# Results for point defects in crystals that contain lead: change in volume per atom and distance to the site's neighbours

Using MACE with MACE-MPA-0, we calculated the change in volume per atom and distance to the site's neighbours of 16 point defects in crystals that contain lead. The table summarizes the values.

| crystal | crystal structure | defect | change in volume (%) | mean distance to neighbours (Å) |
|---|---|---|---|---|
| CsPb2Br5 | I4/mcm | Ba-doped, cell of 32 atoms | -2.84 | 3.57 |
| LaAgPb5 | P4/mmm | Hf-doped, cell of 28 atoms | -1.51 | 3.43 |
| Pb5Te4Se | I4/mmm | 10% Sb | -0.57 | 3.19 |
| PdPb2 | I4/mcm | Cu-doped, cell of 24 atoms | -0.21 | 2.99 |
| Sn2PbSe2S | P3m1 | 12.5% Bi | 0.85 | 2.96 |
| Sn2Pb3Se4S | R3m | 25% P | -3.79 | 2.92 |
| CdPbTe2 | R-3m | 14.3% Al | -0.65 | 2.90 |
| Ge5Sn2Pb3 | R3m | 25% Bi | 1.67 | 2.78 |
| MgPbSeS | P-6m2 | 12.5% Al, +1.6% biaxial strain in the (0001) plane | 0.33 | 2.68 |
| Ba2ZrPbO6 | P4/mmm | As-doped, cell of 40 atoms | 4.30 | 2.44 |
| Si5Pb | P3m1 | Ga-doped, cell of 24 atoms | -3.39 | 2.39 |
| CaPbF4 | R-3m | Sb-doped, −1% biaxial strain in the (0001) plane, cell of 24 atoms | -1.78 | 2.39 |
| PbTiO3 | P4mm | 12.5% Sb | -0.13 | 2.15 |
| SiGe2Pb | P-4m2 | B-doped, cell of 32 atoms | -2.81 | 2.12 |
| Si2PbC3 | P3m1 | 16.7% B | 3.85 | 2.03 |
| Re2PbO6 | R-3m | Al-doped, cell of 27 atoms | -2.83 | 1.92 |

Of the crystals in the table, Ba-doped CsPb2Br5 has the largest distance to the site's neighbours, at 3.57 Å, and Al-doped Re2PbO6 has the smallest, at 1.92 Å. There is no clear connection between the change in volume per atom and the distance to the site's neighbours of these crystals. Splitting the table by whether the crystals contain oxygen gives 3 crystals with a mean distance to the site's neighbours of 2.17 Å, and a mean of 2.80 Å for the rest. Although Ba-doped CsPb2Br5 and Al-doped Re2PbO6 share almost the same change in volume per atom (-2.84 % against -2.83 %), the distance to the site's neighbours of Ba-doped CsPb2Br5 is 3.57 Å and that of Al-doped Re2PbO6 is 1.92 Å.